# Results for sheets that contain sulfur: density of states near the Fermi level and mean nearest-neighbour distance

The table lists the density of states near the Fermi level and mean nearest-neighbour distance of 11 sheets that contain sulfur, calculated with optB88-vdW in CP2K.

| crystal | form | DOS within 0.2 eV of the Fermi level (states/eV per atom) | mean nearest-neighbour distance (Å) |
|---|---|---|---|
| ZnSiS3 | 2 layers | 0.256 | 2.331 |
| AlGaCdS4 | single layer | 0.273 | 2.391 |
| TaRe2SeS5 | single layer | 0.407 | 2.420 |
| Nb2PdS6 | 2 layers | 0.166 | 2.432 |
| TaWS4 | 2 layers | 0.430 | 2.437 |
| TaS2 | 4 layers | 0.520 | 2.476 |
| TaSnS4 | 2 layers | 0.386 | 2.481 |
| Pt3Ge5Se5S3 | single layer | 0.377 | 2.489 |
| NbS2 | 5 layers | 0.970 | 2.495 |
| HfTaSe2S2 | 2 layers | 0.375 | 2.538 |
| Zr3Te2Se3S | single layer | 0.186 | 2.706 |

Of the crystals listed, Zr3Te2Se3S has the largest mean nearest-neighbour distance, at 2.706 Å, and ZnSiS3 the smallest, at 2.331 Å. For the crystals listed, the mean nearest-neighbour distance shows no clear dependence on the density of states near the Fermi level.